Each row is one of 10 mercury-doped crystals that contain selenium. The columns hold the substitution energy and gap between filled and empty levels. We calculated them in the unnamed code with PBEsol.

```json
[
  {"crystal": "Zn4SeS3", "crystal structure": "R3m", "defect": "Hg-doped, cell of 32 atoms", "substitution energy (eV)": 1.36, "gap between filled and empty levels (eV)": 1.37},
  {"crystal": "InAgSe2", "crystal structure": "I-42d", "defect": "Hg-doped, cell of 40 atoms", "substitution energy (eV)": 1.32, "gap between filled and empty levels (eV)": 0.00},
  {"crystal": "GaCuSe2", "crystal structure": "I-42d", "defect": "Hg-doped, cell of 32 atoms", "substitution energy (eV)": 1.23, "gap between filled and empty levels (eV)": 0.00},
  {"crystal": "Mg3Zn3SeS5", "crystal structure": "P3m1", "defect": "Hg-doped, cell of 36 atoms", "substitution energy (eV)": 1.20, "gap between filled and empty levels (eV)": 1.38},
  {"crystal": "GaInSe2", "crystal structure": "–", "defect": "Hg-doped, sheet, cell of 32 atoms", "substitution energy (eV)": 1.15, "gap between filled and empty levels (eV)": 0.00},
  {"crystal": "GaInCuAgSe4", "crystal structure": "I-4", "defect": "Hg-doped, cell of 32 atoms", "substitution energy (eV)": 1.09, "gap between filled and empty levels (eV)": 0.00},
  {"crystal": "CdSe", "crystal structure": "zinc blende", "defect": "Hg-doped, cell of 32 atoms", "substitution energy (eV)": 0.75, "gap between filled and empty levels (eV)": 0.38},
  {"crystal": "Cu3PSe4", "crystal structure": "Pmn2_1", "defect": "Hg-doped, cell of 32 atoms", "substitution energy (eV)": 0.74, "gap between filled and empty levels (eV)": 0.00},
  {"crystal": "Zn5Te4Se", "crystal structure": "R3m", "defect": "Hg-doped, cell of 40 atoms", "substitution energy (eV)": 0.69, "gap between filled and empty levels (eV)": 0.55},
  {"crystal": "Zn4CdTe4Se", "crystal structure": "Imm2", "defect": "Hg-doped, cell of 50 atoms", "substitution energy (eV)": 0.60, "gap between filled and empty levels (eV)": 0.90}
]
```

The mean gap between filled and empty levels is 1.05 eV for the 4 crystals that contain zinc. It is 0.06 eV for all the others. There is no clear link between the gap between filled and empty levels and the substitution energy here. A note on the defects: they carry no charge, and their energies assume atoms are exchanged with the pure elements.